Survey of density of states near the Fermi level and volume per atom across crystals of space group Imm2

This table reports calculated density of states near the Fermi level and volume per atom for 9 crystals of space group Imm2. All values come from PBEsol calculations performed in Quantum ESPRESSO.

```
crystal    DOS within 0.2 eV of the Fermi level (states/eV per atom)  volume per atom (Å³)
Au2GeS3                                                        0.253                 21.40
ZrNbVN3                                                        0.535                 10.35
ZrHfMoN3                                                       0.385                 11.52
Ta3WN4                                                         0.287                 10.47
ZrMoP2                                                         0.283                 15.93
GaIn2As2N                                                      0.110                 21.35
CoRu3                                                          1.032                 12.58
Ru3Mo                                                          0.844                 13.76
AlIn2AsN2                                                      0.038                 17.08
```

With a volume per atom of 21.40 Å³, Au2GeS3 stands at the top of the set. ZrNbVN3 stands at the bottom, with 10.35 Å³. For most pairs of crystals in the table, the one with the larger volume per atom has the lower density of states near the Fermi level.

Ru3Mo and Ta3WN4 go against this tendency. Ru3Mo has the larger volume per atom of the two (13.76 Å³ against 10.47 Å³). Yet its density of states near the Fermi level is higher: 0.844 states/eV per atom against 0.287 states/eV per atom. The tendency is also not borne out by Au2GeS3 and AlIn2AsN2. In this case the crystal with the larger volume per atom, Au2GeS3 at 21.40 Å³ versus 17.08 Å³, has the higher density of states near the Fermi level, 0.253 states/eV per atom against 0.038 states/eV per atom. Calculations of this type leave open whether all of these crystals can be made. Several of them exist only on paper.